**Crystals of four elements: birefringence, density, electronic permittivity and volume per atom**

The table lists the birefringence, density, electronic permittivity and volume per atom of 6 crystals of four elements. All values were calculated with PBEsol in VASP 6.6.1.

| crystal | structure | birefringence, extraordinary less ordinary index | density (g/cm³) | electronic relative permittivity | volume per atom (Å³) |
|---|---|---|---|---|---|
| ScInW2O8 | P-3m1 | −0.0908 | 5.093 | 3.69 | 17.808 |
| La2CdSiO6 | R-3 | −0.0833 | 6.981 | 4.89 | 12.234 |
| BaMo2PbO8 | I-4 | −0.0473 | 5.931 | 4.50 | 15.501 |
| KLaZr2O6 | Fm-3m | 0.0000 | 5.411 | 5.11 | 14.007 |
| MgZrInIr | F-43m | 0.0000 | 9.949 | 20.19 | 17.631 |
| KAsCO | R3m | 0.3154 | 2.140 | 2.89 | 27.547 |

- In most cases, a higher electronic permittivity comes with a higher density.
- An exception is KLaZr2O6. Its electronic permittivity of 5.11 is higher than the 4.89 of La2CdSiO6. Its density of 5.411 g/cm³ is lower than the 6.981 g/cm³ of La2CdSiO6.
- MgZrInIr has the highest density in the table, 9.949 g/cm³. KAsCO has the lowest, 2.140 g/cm³.